Comparing Young's modulus, Debye temperature and bulk modulus among crystals of space group P6_3/mmc that contain germanium

Below, 7 crystals of space group P6_3/mmc that contain germanium are compared by their Young's modulus, Debye temperature and bulk modulus, each calculated with PET-OMat-S as implemented in UPET.

```
crystal  Young's modulus (GPa)  elastic Debye temperature (K)  bulk modulus (GPa)
Nb4GeC3                 342.37                          593.0               233.6
Fe3GeC2                 105.21                          353.5               176.1
CrNiGe                  172.47                          417.0               113.9
MnPtGe                   84.10                          219.4               108.2
GdCrGe3                 116.23                          303.3                98.9
YCdGe                    75.10                          243.4                64.6
YMgGe                   103.45                          353.2                62.2
```

- The Debye temperature and the Young's modulus tend to rise together, with a higher Debye temperature generally accompanied by a higher Young's modulus.
- Still, there are departures from the trend, such as Fe3GeC2 and GdCrGe3. Here Fe3GeC2 has the higher Debye temperature, at 353.5 K against 303.3 K, while its Young's modulus is lower, at 105.21 GPa against 116.23 GPa.
- Among these crystals, Nb4GeC3 has the highest Young's modulus at 342.37 GPa, while YCdGe has the lowest at 75.10 GPa.